### Values of lattice parameter a and density for crystals of space group P6_3/mmc that contain platinum

With PBEsol in GPAW 26.7.0, the lattice parameter a and density were calculated for 7 crystals of space group P6_3/mmc that contain platinum, and the table collects the results. Only the mean atomic mass is taken directly from the formula.

```
crystal,a (Å),mean atomic mass (u),density (g/cm³)
CoCuPt,4.21,106,13.8
Ta2Al3Pt,5.15,106,11.5
Pt2Si,4.08,139,15.8
Pt2Ge,4.22,154,16.8
In2Pt3,5.58,163,14.6
ZrPt3,5.65,169,17.6
Hf3Pt,5.93,183,15.8
```

Crystals with a higher mean atomic mass tend to have a larger lattice parameter a as well. A counterexample is Pt2Si, whose mean atomic mass of 139 u is higher than the 106 u of Ta2Al3Pt, while its lattice parameter a, 4.08 Å, is smaller than the 5.15 Å found for Ta2Al3Pt.